**Calculated effective hole mass, effective electron mass and band gap for crystals of space group Cm that contain phosphorus**

The table lists effective hole mass, effective electron mass and band gap for 11 crystals of space group Cm that contain phosphorus. All values were calculated with PBEsol in GPAW 26.7.0. All crystals were relaxed with PBE first.

| crystal | hole mass (mₑ) | electron mass (mₑ) | band gap (eV) |
|---|---|---|---|
| Al7InAs3P5 | 0.3 | 0.340 | 1.35 |
| Al4Ga3InAs2P6 | 0.2 | 0.202 | 1.24 |
| Al2Ga3InP6 | 0.2 | 0.122 | 1.22 |
| Ga4AsP3 | 0.2 | 0.083 | 1.13 |
| Al4GaIn3As2P6 | 0.2 | 0.140 | 1.01 |
| Al2Ga4As3P3 | 0.2 | 0.091 | 0.95 |
| Al2In2AsP3 | 0.2 | 0.091 | 0.92 |
| Ga7InAs3P5 | 0.1 | 0.053 | 0.75 |
| AlIn2As2P | 0.1 | 0.035 | 0.40 |
| Al2Ga4Sb2AsP3 | 0.1 | 0.065 | 0.38 |
| Al6Sb3As2P | 0.2 | 0.098 | 0.34 |

Sorting by band gap brings out a trend. A larger band gap generally means a larger effective electron mass. Against the trend, Ga4AsP3 has a larger band gap than Al6Sb3As2P, 1.13 eV against 0.34 eV, and an effective electron mass that is smaller, 0.083 mₑ against 0.098 mₑ. Of all entries, Al7InAs3P5 shows the largest band gap (1.35 eV) and Al6Sb3As2P the smallest (0.34 eV).